Computed minimum direct gaps across crystals of space group P-3m1

For 10 crystals of space group P-3m1, the minimum direct gaps were calculated with r2SCAN+D3(BJ) using GPAW. The results are given below. Unlike the other columns, the mean atomic mass follows directly from the formula.

```
crystal   mean atomic mass (u)  minimum direct gap (eV)
Mg2H2O3                   14.1                     4.98
AlB2N3                    15.1                     1.07
Al2SeS                    41.2                     2.73
Ga2SeS                    62.6                     1.81
Mo2Se3S                   76.8                     1.46
In4SeS3                   79.3                     1.14
GeSnSe4                   84.5                     0.68
In2SeS                    85.2                     1.06
In2Se3                    93.3                     0.83
Hf2TiSe6                  97.6                     0.39
```

Where the mean atomic mass is higher, the minimum direct gap is usually smaller. The tendency does not hold for Ga2SeS and AlB2N3. The mean atomic mass of Ga2SeS is higher, 62.6 u against 15.1 u, but its minimum direct gap, 1.81 eV, is larger than that of AlB2N3, 1.07 eV.

Of the crystals listed, Mg2H2O3 has the largest minimum direct gap (4.98 eV) and Hf2TiSe6 the smallest minimum direct gap (0.39 eV). Down one group of the periodic table, the series Al2SeS 2.73 eV, Ga2SeS 1.81 eV, In2SeS 1.06 eV shows a minimum direct gap that falls step by step.